Distance to the site's neighbours, substitution energy and change in volume per atom of point defects in crystals that contain oxygen, calculated

The table below lists distance to the site's neighbours, substitution energy and change in volume per atom for 13 point defects in crystals that contain oxygen. All values were calculated with WC in SIESTA.

```
crystal   crystal structure                                                                defect  mean distance to neighbours (Å)  substitution energy (eV)  change in volume (%)
MgZnO2                 R-3m  Cl-doped, +2.4% biaxial strain in the (0001) plane, cell of 28 atoms                            2.416                      4.78                  3.75
YAuO2              P6_3/mmc                                            Al-doped, cell of 32 atoms                            1.998                      2.74                 -4.23
NaCNO                   R3m                                             P-doped, cell of 32 atoms                            1.606                      2.38                  6.01
Cu2O                  Pn-3m                                             N-doped, cell of 24 atoms                            1.798                      2.16                 -0.56
LuYTa2O8                 P2                                            Ti-doped, cell of 24 atoms                            2.029                      2.10                 -1.10
SnO2               P4_2/mnm     In-doped, +3% biaxial strain in the (001) plane, cell of 24 atoms                            2.162                      1.90                  0.64
HfTi3O8                Cmmm                                            Nb-doped, cell of 24 atoms                            1.994                      1.65                  1.83
LaYNb2O8                 C2                                            Ti-doped, cell of 24 atoms                            1.873                      1.50                 -0.85
PbO2               P4_2/mnm                                            Br-doped, cell of 24 atoms                            2.716                      0.75                  5.36
SrTiO3               I4/mcm                                            Ta-doped, cell of 40 atoms                            1.968                      0.66                  1.23
K2CaC2O6               R-3m                                            Ba-doped, cell of 44 atoms                            2.778                      0.59                 -0.24
WMoO6                  P4mm                                            Nb-doped, cell of 32 atoms                            1.932                     -0.90                  0.97
ZnCdO2                  R3m                                             F-doped, cell of 28 atoms                            2.255                     -1.03                  0.80
```

The change in volume per atom of P-doped NaCNO is the largest in the set (6.01 %). The change in volume per atom of Al-doped YAuO2 is the smallest (-4.23 %). The substitution energy does not follow the change in volume per atom in any clear way in this set. Mean change in volume per atom: -2.06 % for the 3 crystals that contain yttrium, 1.98 % for the rest.